Calculated volume per atom, density and minimum direct gap for crystals that contain phosphorus

This covers 18 crystals that contain phosphorus. The volume per atom, density and minimum direct gap in the table were all obtained from r2SCAN+D3(BJ) calculations in the unnamed code.

```
crystal       structure  volume per atom (Å³)  density (g/cm³)  minimum direct gap (eV)
PH13C16O2           P-1                   9.4            1.482                     1.34
B3PN2              Amm2                  11.2            2.249                     1.17
Ca2PN3             Cmce                  12.3            3.435                     3.16
LiZnP      half-Heusler                  15.1            3.785                     2.31
ZnP2             Pna2_1                  19.3            3.647                     2.02
ZnGeP2            I-42d                  19.6            4.236                     1.59
AlGa7P8           P-4m2                  20.0            3.954                     1.82
GaAlP2            I-42d                  20.2            3.268                     1.89
Al2GaAsP2          Imm2                  21.0            3.441                     1.98
Ga2AsP            P-4m2                  21.2            4.814                     1.64
Al2AsP            P-4m2                  21.4            3.101                     1.80
Al2AsP              R3m                  21.4            3.100                     2.59
Al2GaAs2P            Cm                  21.7            3.880                     1.93
BaCdPF           P4/nmm                  22.1            5.631                     1.45
CdP2             Pna2_1                  23.0            4.201                     1.96
AlGaIn4P6            Cm                  23.5            4.361                     1.50
GaInAsP             R3m                  23.9            5.042                     0.83
AsPTe3             C2/m                  27.1            5.998                     0.30
```

As a rule, a higher density goes along with a larger volume per atom in this table, though it doesn't hold for every pair. It doesn't hold for LiZnP and Al2AsP (R3m). With 3.785 g/cm³ against 3.100 g/cm³, LiZnP has the higher density of the two, yet its volume per atom (15.1 Å³) is smaller than that of Al2AsP (R3m) (21.4 Å³). Density is the mean atomic mass divided by the volume per atom. With the mass in u and the volume in Å³, multiply by 1.6605 to get g/cm³.